Here are 12 crystals that contain cadmium. The columns show band gap, density and mean nearest-neighbour distance. These are calculated values. The method is PBE+D3, and the program is SIESTA 5.4.2.

```
crystal                    band gap (eV)  density (g/cm³)  mean nearest-neighbour distance (Å)
CsCdF3 (cubic perovskite)          3.339            5.378                                 2.46
CdIBr (P3m1)                       2.214            5.353                                 2.90
MgCd2Te3 (I-4m2)                   1.366            5.144                                 2.80
Cd4SeS3 (Cm)                       1.098            4.957                                 2.56
Cd7Se2S5 (I-4m2)                   1.016            4.951                                 2.57
ZnCdSe2 (P3m1)                     0.940            5.488                                 2.50
K4CdP2 (R-3m)                      0.905            2.196                                 2.91
Zn3CdTe2S2 (Cmm2)                  0.806            5.053                                 2.49
ZnCd3P8 (C222)                     0.667            4.201                                 2.34
CdP2 (I4_122)                      0.606            4.311                                 2.37
Zn2CdO3 (Cm)                       0.368            5.933                                 2.02
MgZn2CdO4 (P4mm)                   0.365            6.305                                 2.10
```

The band gap tends to follow the mean nearest-neighbour distance. Crystals whose mean nearest-neighbour distance is larger mostly have a band gap that is larger. An exception is K4CdP2 compared with CsCdF3. Its mean nearest-neighbour distance is larger: 2.91 Å versus 2.46 Å. Its band gap is smaller: 0.905 eV versus 3.339 eV. Compare CdIBr with K4CdP2. The mean nearest-neighbour distance is almost equal, 2.90 Å against 2.91 Å. The band gap is not: 2.214 eV against 0.905 eV.